For 16 crystals that contain silver I have computed the density of states near the Fermi level and Fermi velocity with r2SCAN, using the unnamed code. The results are collected in the table below.

```
crystal    structure  DOS within 0.2 eV of the Fermi level (states/eV per atom)  mean Fermi velocity (×10⁵ m/s)
Cu3Ag         I4/mmm                                                        0.3                          11.517
AlCuAg          I4mm                                                        0.2                          11.454
InAg2Au        P-3m1                                                        0.3                          11.077
Ag3Pt         I4/mmm                                                        0.3                          10.092
CuAgSn           R3m                                                        0.3                           9.785
CuAgPdSn        Pmmm                                                        0.3                           9.443
AlCuAgIr        P3m1                                                        0.4                           7.075
AgW3      Cu3Au type                                                        0.5                           6.756
MgScAg2      Heusler                                                        0.6                           5.622
Cu2AgIr       P4/mmm                                                        0.6                           5.346
NiCu2Ag       P4/mmm                                                        0.5                           5.021
Cu2AgRh       P4/mmm                                                        0.6                           4.771
AlCoAg          I4mm                                                        0.4                           4.753
AgMo            Pmma                                                        0.8                           4.002
TiAgS2           R3m                                                        0.6                           3.209
TiAl2Ag         P3m1                                                        0.9                           2.422
```

No crystal in the table exceeds Cu3Ag in Fermi velocity (11.517 ×10⁵ m/s), and none falls below TiAl2Ag (2.422 ×10⁵ m/s). Looking down the table, I see that the crystals with a higher Fermi velocity mostly show a lower density of states near the Fermi level. Consider MgScAg2 and AlCoAg. The Fermi velocity is 5.622 ×10⁵ m/s for MgScAg2 and 4.753 ×10⁵ m/s for AlCoAg, so MgScAg2 has the higher Fermi velocity. Its density of states near the Fermi level, however, is higher: 0.6 states/eV per atom, as against 0.4 states/eV per atom.